# Volume per atom and density of states near the Fermi level across a set of crystals of space group Pmm2

VASP was used with r2SCAN to calculate volume per atom and density of states near the Fermi level. The calculations cover 13 crystals of space group Pmm2. The table below gives the results. The column for mean atomic mass does not come from the calculations. It is derived from the formula of each crystal.

```
crystal      mean atomic mass (u)  volume per atom (Å³)  DOS within 0.2 eV of the Fermi level (states/eV per atom)
SiSnC2                       42.7                 15.85                                                        0.3
K2NbBiO6                     47.6                 13.82                                                        0.2
Si3Ge3SnC                    54.1                 19.37                                                        0.1
Ti3TaSi4                     54.6                 15.08                                                        0.4
HfNb2VN4                     58.9                 10.36                                                        0.4
HfVMo2N4                     59.7                  9.99                                                        0.3
TiNbSiGe                     60.4                 15.83                                                        0.5
ZrHfNb2Si4                   71.0                 16.96                                                        0.4
Ti2Nb3Mo3                    82.8                 16.64                                                        1.2
HfTa2MoC4                    85.5                 11.25                                                        0.3
CoCuAgSn                     87.3                 14.93                                                        0.4
Ga2In2Te3Se                 103.9                 26.69                                                        0.4
TaPtIrW                     188.0                 15.57                                                        0.6
```

In this table, the density of states near the Fermi level and the volume per atom show no clear relation. Averaged over the 4 crystals that contain hafnium, the volume per atom is 12.14 Å³. Averaged over the others, it is 17.09 Å³. The largest volume per atom in the table is that of Ga2In2Te3Se, 26.69 Å³. The smallest is that of HfVMo2N4, 9.99 Å³.